The table lists the effective hole mass and static permittivity of 11 crystals that contain tantalum, which I calculated with PBEsol in VASP.

| crystal | structure | hole mass (mₑ) | static relative permittivity |
|---|---|---|---|
| Li2TaBiO6 | R3 | 2.1 | 30 |
| LuTaO4 | Pc | 2.5 | 21 |
| Li4TaAlO6 | Amm2 | 2.0 | 11 |
| La2TaNbO8 | P2 | 1.9 | 17 |
| Lu2TaNbO8 | P2 | 1.7 | 18 |
| TaAlO4 | Cmmm | 1.6 | 40 |
| TaCoSn | half-Heusler | 1.2 | 31 |
| LiTaSe2 | P6_3/mmc | 0.7 | 16 |
| TaAlO4 | I-4m2 | 2.5 | 16 |
| YScTa2O8 | P1 | 1.8 | 23 |
| NaTaO3 | Pnma | 1.9 | 145 |

In this table I see no clear relation between the static permittivity and the effective hole mass.